For this exercise we calculated the mean nearest-neighbour distance, effective electron mass and density of 6 crystals that contain oxygen with LDA, using GPAW, and collected the results in the table. No calculation is behind the mean atomic mass. The formula of each crystal determines it.

| crystal | structure | mean atomic mass (u) | mean nearest-neighbour distance (Å) | electron mass (mₑ) | density (g/cm³) |
|---|---|---|---|---|---|
| Cd2GeSnO6 | R3 | 51.2 | 1.98 | 0.187 | 7.3 |
| TiCd2SnO6 | R3 | 48.7 | 2.00 | 0.352 | 6.8 |
| CaZrO3 | cubic perovskite | 35.9 | 2.19 | 0.488 | 4.5 |
| HfGeO4 | P2_1/m | 52.5 | 1.86 | 0.502 | 8.0 |
| ScInSi2O7 | C2 | 29.8 | 1.71 | 0.534 | 4.3 |
| SnSiO4 | I-4 | 35.1 | 1.68 | 0.559 | 3.4 |

- The effective electron mass ranges from 0.187 mₑ for Cd2GeSnO6 to 0.559 mₑ for SnSiO4.
- Compare the mean nearest-neighbour distance with the effective electron mass: where the first is larger, the second is usually smaller.
- CaZrO3 and Cd2GeSnO6 go against this. The mean nearest-neighbour distance is larger for CaZrO3 (2.19 Å) than for Cd2GeSnO6 (1.98 Å), whereas the effective electron mass of CaZrO3, 0.488 mₑ, is larger than that of Cd2GeSnO6, 0.187 mₑ.
- Among the crystals that contain tin, 3 in number, the effective electron mass averages 0.366 mₑ. The other crystals average 0.508 mₑ.